Computed values: distance to the site's neighbours and change in volume per atom of boron-doped crystals

Here we look at 15 boron-doped crystals. For each one, the table gives the distance to the site's neighbours and change in volume per atom as calculated with PBEsol using GPAW.

```
crystal	crystal structure	defect	mean distance to neighbours (Å)	change in volume (%)
TiC	rock salt	B-doped, cell of 32 atoms	2.196	0.71
Ta2C	CdI2 type	B-doped, cell of 27 atoms	2.210	0.56
Si5GeC4	Cm	B-doped, cell of 30 atoms	1.723	-2.37
Si4Ge3Sn	P3m1	B-doped, cell of 32 atoms	2.128	-2.92
TaNbC2	P-3m1	B-doped, cell of 32 atoms	2.197	0.59
Si3GeC4	P3m1	B-doped, cell of 32 atoms	1.958	1.36
Si5GeN8	Pm	B-doped, cell of 28 atoms	1.604	-2.52
Ti2AlC	P6_3/mmc	B-doped, cell of 32 atoms	2.143	0.89
Si3Ge	P2/m	B-doped, cell of 32 atoms	2.062	-3.03
Si3Ge2	Imm2	B-doped, cell of 30 atoms	2.083	-3.12
TiTaC2	R-3m	B-doped, cell of 28 atoms	2.221	0.66
Si3Ge5	P3m1	B-doped, cell of 48 atoms	2.094	-1.88
Si2Ge5Sn	P3m1	B-doped, cell of 32 atoms	2.162	-2.88
SiC	wurtzite	B-doped, cell of 36 atoms	1.942	1.23
Ge3Sn	R3m	B-doped, cell of 28 atoms	2.224	-3.67
```

The largest change in volume per atom belongs to B-doped Si3GeC4, at 1.36 %. At the other end sits B-doped Ge3Sn, whose change in volume per atom of -3.67 % is the smallest in the table. Within this table, knowing the change in volume per atom of a crystal does not help to predict its distance to the site's neighbours in any clear way.